Properties of crystals that contain barium: effective electron mass, density, mean nearest-neighbour distance and minimum direct gap

Calculations with vdW-DF2 in SIESTA supplied the effective electron mass, density, mean nearest-neighbour distance and minimum direct gap shown below for 6 crystals that contain barium.

```
crystal     structure  electron mass (mₑ)  density (g/cm³)  mean nearest-neighbour distance (Å)  minimum direct gap (eV)
BaSrHfTiO6       Pmm2                0.76             6.31                                2.162                    2.401
Ba3Ti2SnO9       Pmm2                0.64             5.79                                2.165                    1.647
Ba2TaBiO6         R-3                0.49             7.35                                2.229                    2.752
BaSrZrHfO6       Pmmm                0.54             6.37                                2.295                    3.347
Ba3Hf2SnO9     P4/mmm                0.38             7.31                                2.308                    1.771
Ba3Zr2SnO9     P4/mmm                0.40             5.98                                2.320                    1.828
```

No crystal in the table exceeds the mean nearest-neighbour distance of Ba3Zr2SnO9, which is 2.320 Å, and none falls below that of BaSrHfTiO6, which is 2.162 Å. As a rule, though not without exceptions, the crystals whose mean nearest-neighbour distance is larger have the smaller effective electron mass. One exception is BaSrZrHfO6: its mean nearest-neighbour distance of 2.295 Å is larger than the 2.229 Å of Ba2TaBiO6, but its effective electron mass, 0.54 mₑ, is larger than that of Ba2TaBiO6, 0.49 mₑ.

It should be borne in mind that calculations of this sort cannot establish whether all of these crystals can be made. Some exist only on paper.